For 17 crystals of space group P-31m, the elastic constant C11 and elastic constant C33 were calculated with PET-OMat-S, using UPET 0.3.1. The results are collected in the following table.

```
crystal	C11 (GPa)	C33 (GPa)
SrNi2O6	130.1	134.67
SrPd2O6	156.9	94.28
SrPt2O6	173.0	88.99
CaCo2O6	181.0	126.67
CaRh2O6	201.0	84.12
CaIr2O6	208.7	86.26
Zr10Ge7	226.8	191.93
Ni2Cu7	262.2	278.91
CaAs2O6	282.6	143.83
FeCo8Ni3	292.1	329.67
CdAs2O6	296.6	150.76
MnAs2O6	311.6	159.92
Fe2Ir7	367.6	430.19
CdP2O6	402.2	192.97
Ta6CN2	407.0	434.66
Al2MoO6	418.9	386.28
Pd2Ir7	502.4	524.02
```

Of all the crystals listed, Pd2Ir7 had the highest elastic constant C33 and CaRh2O6 the lowest. The elastic constant C33 and the elastic constant C11 went largely together: a higher elastic constant C33 usually came with a higher elastic constant C11. One exception was SrNi2O6: its elastic constant C33 was higher than that of CaRh2O6 (134.67 GPa against 84.12 GPa), yet its elastic constant C11, 130.1 GPa, was lower than the 201.0 GPa of CaRh2O6. The crystals Zr10Ge7 and CdP2O6 had nearly the same elastic constant C33, 191.93 GPa and 192.97 GPa, but clearly different values of the elastic constant C11: 226.8 GPa and 402.2 GPa.